### The density of states near the Fermi level, band gap and mean nearest-neighbour distance of single layers

Here are 8 single layers with their density of states near the Fermi level, band gap and mean nearest-neighbour distance. None of these numbers were measured. They come from WC calculations run in GPAW.

| crystal | DOS within 0.2 eV of the Fermi level (states/eV per atom) | band gap (eV) | mean nearest-neighbour distance (Å) |
|---|---|---|---|
| TiSnS4 | 0.1 | 0.00 | 2.4602 |
| Y3Se4 | 0.2 | 0.00 | 2.7893 |
| ZrSnTe2S2 | 0.3 | 0.00 | 2.6536 |
| Bi3Se4 | 0.3 | 0.00 | 2.8945 |
| Nb3Se4 | 0.6 | 0.00 | 2.6071 |
| VMoTeSe3 | 0.7 | 0.00 | 2.5137 |
| NbTeSe | 1.0 | 0.00 | 2.6507 |
| PtTeS | 1.1 | 0.00 | 2.5204 |

Knowing the density of states near the Fermi level of a crystal in this table tells you little about its mean nearest-neighbour distance.